We use VASP to calculate, with G0W0@PBE, the band gaps of 8 crystals of two elements. The table collects the results. Before these calculations, we relax the crystal structures with PBEsol. The formula fixes the mean atomic mass, so no calculation enters it.

| crystal | structure | mean atomic mass (u) | band gap (eV) |
|---|---|---|---|
| CoPd | CsCl type | 82.7 | 0.0 |
| SiGe | P-3m1 | 50.4 | 0.9 |
| SiGe3 | R3m | 61.5 | 0.9 |
| CuCl | rock salt | 49.5 | 1.5 |
| ZrO2 | Pca2_1 | 41.1 | 5.4 |
| LiI | wurtzite | 66.9 | 6.6 |
| CaF2 | fluorite | 26.0 | 10.6 |
| AlF3 | R-3c | 21.0 | 12.5 |

The band gap is largest for AlF3 and smallest for CoPd: 12.5 eV against 0.0 eV. Where the mean atomic mass is higher, the band gap tends to be smaller. LiI and SiGe break the tendency. The mean atomic mass is higher for LiI (66.9 u, against 50.4 u), while the band gap is larger for LiI (6.6 eV, against 0.9 eV).